### Calculated lattice thermal conductivity at 300 K, longitudinal speed of sound and shear modulus for crystals that contain oxygen

Each row is one of 17 crystals that contain oxygen. The lattice thermal conductivity at 300 K, longitudinal speed of sound and shear modulus come from calculations with PET-OMAD-S. The program was UPET.

| crystal | lattice thermal conductivity at 300 K (W/(m K)) | longitudinal speed of sound (km/s) | shear modulus (GPa) |
|---|---|---|---|
| Li2O (antifluorite) | 17.88 | 9.10 | 69.4 |
| MgCO3 (R-3c) | 16.58 | 8.29 | 72.4 |
| Mg3ZnSn2O8 (R-3m) | 16.31 | 7.03 | 79.2 |
| Mg3ZnGe2O8 (R-3m) | 16.07 | 7.82 | 92.4 |
| YPO4 (I4_1/amd) | 15.27 | 7.33 | 65.3 |
| GeO2 (I-42d) | 13.93 | 3.85 | 20.0 |
| CaMg3O4 (Pm-3m) | 12.89 | 9.09 | 107.3 |
| Mg3ZnSi2O8 (R-3m) | 12.44 | 8.79 | 95.8 |
| TiO2 (P2_1/c) | 10.04 | 8.46 | 99.8 |
| Zn4Se3O (P-43m) | 9.43 | 4.64 | 31.1 |
| InPO4 (I4_1/amd) | 6.92 | 6.66 | 62.3 |
| ZnCO3 (R-3c) | 4.74 | 6.77 | 58.1 |
| CaTa2O6 (P-31m) | 4.28 | 5.05 | 51.8 |
| LiNbO3 (R3c) | 4.24 | 6.57 | 68.2 |
| Ba2ZnTeO6 (Fm-3m) | 3.05 | 5.54 | 62.9 |
| LuTaO4 (C2/c) | 2.24 | 4.76 | 63.8 |
| BaWO4 (I4_1/a) | 2.04 | 3.80 | 24.5 |

The lattice thermal conductivity at 300 K ranges from 2.04 W/(m K) for BaWO4 to 17.88 W/(m K) for Li2O. Crystals with a higher longitudinal speed of sound tend to have a higher lattice thermal conductivity at 300 K as well. The rule is not strict.

ZnCO3 and GeO2 break the pattern. With 6.77 km/s against 3.85 km/s, ZnCO3 has the higher longitudinal speed of sound. Its lattice thermal conductivity at 300 K of 4.74 W/(m K) is lower than the 13.93 W/(m K) of GeO2. A near match in longitudinal speed of sound (3.85 km/s for GeO2, 3.80 km/s for BaWO4) does not mean a near match in lattice thermal conductivity at 300 K. Here it is 13.93 W/(m K) against 2.04 W/(m K). The mean lattice thermal conductivity at 300 K is 14.86 W/(m K) for the 5 crystals that contain magnesium, and 7.84 W/(m K) for the rest. The series Mg3ZnSi2O8 12.44 W/(m K), Mg3ZnGe2O8 16.07 W/(m K), Mg3ZnSn2O8 16.31 W/(m K) changes one element at a time, down a single group. The lattice thermal conductivity at 300 K grows steadily along it.